Crystals that contain titanium: density, volume per atom and formation energy

Calculated values of density, volume per atom and formation energy follow for 12 crystals that contain titanium. Method: PET-OMat-S. Program: UPET.

| crystal | density (g/cm³) | volume per atom (Å³) | formation energy (eV/atom) |
|---|---|---|---|
| Sc3TiN4 (Pm-3m) | 4.5 | 10.963 | −1.905 |
| Ti3N2 (R-3c) | 5.1 | 11.273 | −1.507 |
| ZrTiS4 (P2_12_12) | 3.5 | 21.104 | −1.296 |
| TiNbN2 (P3m1) | 5.5 | 12.829 | −1.084 |
| HfTi3S8 (I-42m) | 4.2 | 19.222 | −1.061 |
| Ti3Cr2MoN6 (P-6) | 5.9 | 9.957 | −0.868 |
| HfTiB2 (Pmc2_1) | 8.7 | 11.852 | −0.767 |
| HfTiNb2C4 (R3m) | 8.4 | 11.391 | −0.743 |
| TiPd (CsCl type) | 8.0 | 15.990 | −0.482 |
| Ti2Pd (I4/mmm) | 6.9 | 16.154 | −0.455 |
| Ti4TaSiGe6 (P2) | 7.2 | 16.140 | −0.359 |
| TiRuCN (P3m1) | 7.1 | 10.172 | −0.200 |

In most cases, a higher density goes with a higher formation energy. HfTiB2 and TiRuCN go against this. HfTiB2 has the higher density (8.7 g/cm³ against 7.1 g/cm³), yet its formation energy is lower: −0.767 eV/atom against −0.200 eV/atom.